### Computed values for crystals that contain yttrium: Young's modulus and heat capacity at 300 K

Calculated Young's modulus and heat capacity at 300 K are given for 15 crystals that contain yttrium. The calculations were done with PBEsol in Quantum ESPRESSO 7.5.

```
crystal   structure  Young's modulus (GPa)  isobaric heat capacity at 300 K (J/(K·mol of atoms))
YScB4          Pmmm                    397                                                  17.4
YScInN3        P3m1                    261                                                  20.7
Y2PS         P4/mmm                    161                                                  23.2
Y2AsPO8       I-4m2                    152                                                  17.7
Y2AsP        P4/mmm                    144                                                  23.5
YAs       rock salt                    134                                                  24.2
Y4SeS3        Pm-3m                    114                                                  23.9
YCuO2          R-3m                     97                                                  20.3
YScN2           R3m                     92                                                  19.6
Y3Zn2Tl       P-3m1                     91                                                  25.3
Y2ZnCu      Heusler                     90                                                  25.3
YInAg2      Heusler                     77                                                  25.4
Y3Mg2Tl       P-3m1                     72                                                  25.0
LiYSe2         R-3m                     70                                                  24.5
La3Y     Cu3Au type                     50                                                  25.8
```

The Young's modulus ranges from 50 GPa for La3Y to 397 GPa for YScB4. On the whole, the heat capacity at 300 K is lower in crystals whose Young's modulus is higher. The trend is not without exceptions. Y2AsP is an exception. Its Young's modulus is higher than that of YScN2 (144 GPa against 92 GPa). Yet its heat capacity at 300 K, 23.5 J/(K·mol of atoms), is higher than that of YScN2, 19.6 J/(K·mol of atoms). Nearly equal Young's modulus does not mean equal heat capacity at 300 K here. YScN2 has 92 GPa and 19.6 J/(K·mol of atoms). Y3Zn2Tl has 91 GPa and 25.3 J/(K·mol of atoms).